Below are 11 crystals that contain scandium with their mean nearest-neighbour distance, density and band gap. The values were calculated with r2SCAN, using VASP 6.6.1.

| crystal | structure | mean nearest-neighbour distance (Å) | density (g/cm³) | band gap (eV) |
|---|---|---|---|---|
| Sc2CuAgO4 | P2/m | 1.98 | 5.1 | 2.4 |
| ScAuO2 | R-3m | 2.07 | 8.2 | 2.2 |
| Ba2ScNbO6 | Fm-3m | 2.20 | 6.0 | 3.2 |
| ScCu3Se3 | R-3 | 2.45 | 6.1 | 1.0 |
| Sc6TlSnB2 | Fm-3m | 2.53 | 5.0 | 0.0 |
| ScTaGa2Pt2 | Pmc2_1 | 2.59 | 12.8 | 0.0 |
| Sc2GaInSe6 | R3 | 2.62 | 5.1 | 1.3 |
| Y3ScP4 | Pm-3m | 2.80 | 4.1 | 0.0 |
| ScPt3 | Cu3Au type | 2.82 | 16.6 | 0.0 |
| LaScP2 | P4/mmm | 2.86 | 4.3 | 0.0 |
| ScTlSe2 | R-3m | 2.87 | 6.4 | 0.9 |

As a tendency, a larger band gap goes with a smaller mean nearest-neighbour distance. An exception is ScTlSe2: its band gap is larger than that of Sc6TlSnB2 (0.9 eV against 0.0 eV), yet its mean nearest-neighbour distance is larger (2.87 Å against 2.53 Å). Split the table by whether the crystals contain oxygen: the 3 that do average 2.6 eV in band gap, the others 0.4 eV.